## Electron affinity, ionisation energy and minimum direct gap across films that contain indium

The table lists the electron affinity, ionisation energy and minimum direct gap of 9 films that contain indium. All values were calculated with WC in PySCF. All structures had been relaxed with PBE before these calculations.

```
crystal            crystal structure                     film  electron affinity (eV)  ionisation energy (eV)  minimum direct gap (eV)
In2S3(10-11)                    R-3c                    5.5 Å                   4.703                     6.0                      1.4
InP(110)                           –   13 Å, P at the surface                   4.304                     5.3                      0.9
InAs(110)                zinc blende                   13.1 Å                   4.412                     4.9                      0.4
Al2In2SbP3(11-20)                  –   8 Å, Sb at the surface                   3.828                     5.1                      1.4
InSb(10-10)                 wurtzite                   12.1 Å                   4.022                     4.5                      0.5
In3SbP2(110)                       –  13 Å, Sb at the surface                   3.973                     4.3                      0.3
InBP2(11-20)                    P3m1                    3.7 Å                   4.465                     5.3                      0.9
AlInSbP(11-20)                  P3m1                    8.5 Å                   4.038                     4.9                      1.3
AlInP2(11-20)                    R3m                   10.1 Å                   4.534                     5.6                      1.4
```

There is a clear tendency here. Where the ionisation energy is higher, the minimum direct gap is usually larger too. InP(110) and Al2In2SbP3(11-20) run the other way. The ionisation energy of InP(110), at 5.3 eV, is higher than the 5.1 eV of Al2In2SbP3(11-20), yet the minimum direct gap of InP(110) is smaller, at 0.9 eV against 1.4 eV. Crystals that contain aluminium (3 of them) average 1.4 eV in minimum direct gap, against 0.7 eV for the remainder.